I calculated the density and volume per atom of 9 crystals of space group Cm with PBEsol, using VASP, and put the results in the table below. I didn't compute the mean atomic mass. It is simply worked out from the formula.

```
crystal,density (g/cm³),volume per atom (Å³),mean atomic mass (u)
AlInB4P3N3,4.00,11.064,26.7
Zr2SiGeO8,4.54,12.529,34.3
Ga5SbAs2P4,4.69,21.948,62.0
Mg3ZnCd2Se6,4.42,26.177,69.7
GaGe11,6.56,18.314,72.4
NaLiSb2Se4,5.04,24.295,73.7
ScGa2In3As6,5.15,26.267,81.5
Ge3Sn2,5.53,27.323,91.1
In12BiSb4AsP6,5.47,29.520,97.3
```

Of all the entries, GaGe11 comes out with the highest density (6.56 g/cm³), while the lowest density belongs to AlInB4P3N3 (4.00 g/cm³). As a rough trend, the entries with a higher density also have a higher mean atomic mass. One case that doesn't fit is GaGe11 compared with ScGa2In3As6. The density of GaGe11 is 6.56 g/cm³ and that of ScGa2In3As6 is 5.15 g/cm³, but the mean atomic mass of GaGe11 (72.4 u) is lower than the 81.5 u of ScGa2In3As6. Although its atoms are heavier, ScGa2In3As6 is the less dense of the two because they take up more room: 26.267 Å³ per atom against 18.314 Å³ for GaGe11. Taking only the 3 crystals that contain germanium, the average density is 5.54 g/cm³. The remaining crystals average 4.79 g/cm³.